Results for point defects in crystals that contain tellurium: substitution energy, distance to the site's neighbours and change in volume per atom

The table below lists the substitution energy, distance to the site's neighbours and change in volume per atom of 12 point defects in crystals that contain tellurium, calculated with PBE in the unnamed code.

| crystal | crystal structure | defect | substitution energy (eV) | mean distance to neighbours (Å) | change in volume (%) |
|---|---|---|---|---|---|
| CdHg2Te3 | P3m1 | As-doped, cell of 24 atoms | 0.974 | 2.62 | -2.161 |
| Li2ZrTeO6 | R3 | Ni-doped, cell of 40 atoms | 3.786 | 2.06 | 1.561 |
| Ge2BiSb3Te8 | P1 | Li-doped, cell of 28 atoms | -1.206 | 3.02 | 0.882 |
| Zn2CdTe3 | P3m1 | In-doped, cell of 24 atoms | 0.923 | 2.94 | 3.403 |
| ZnHg2Te3 | C2 | Al-doped, cell of 24 atoms | 0.024 | 2.68 | 0.285 |
| KFeTe2 | C2/c | Ni-doped, +3% biaxial strain in the (010) plane, cell of 32 atoms | 0.304 | 2.52 | -1.040 |
| LaTe | rock salt | Y-doped, cell of 32 atoms | 0.613 | 3.15 | -0.869 |
| Pb6Te2SeS3 | P2/m | Sb-doped, cell of 24 atoms | 1.281 | 2.94 | -0.120 |
| Sc2GeTe4 | I-4m2 | In-doped, cell of 35 atoms | -0.078 | 3.07 | 1.265 |
| Mg3TeS2 | P3m1 | Zn-doped, cell of 24 atoms | 0.795 | 2.56 | -1.141 |
| CdHg4TeSe4 | Imm2 | Tl-doped, cell of 30 atoms | 0.203 | 2.88 | 1.440 |
| CaTe | rock salt | S-doped, cell of 32 atoms | -0.607 | 3.02 | -1.803 |

No clear trend links the change in volume per atom to the distance to the site's neighbours in these results. In-doped Zn2CdTe3 has the largest change in volume per atom in the table, at 3.403 %, whereas the smallest change in volume per atom belongs to As-doped CdHg2Te3, at -2.161 %.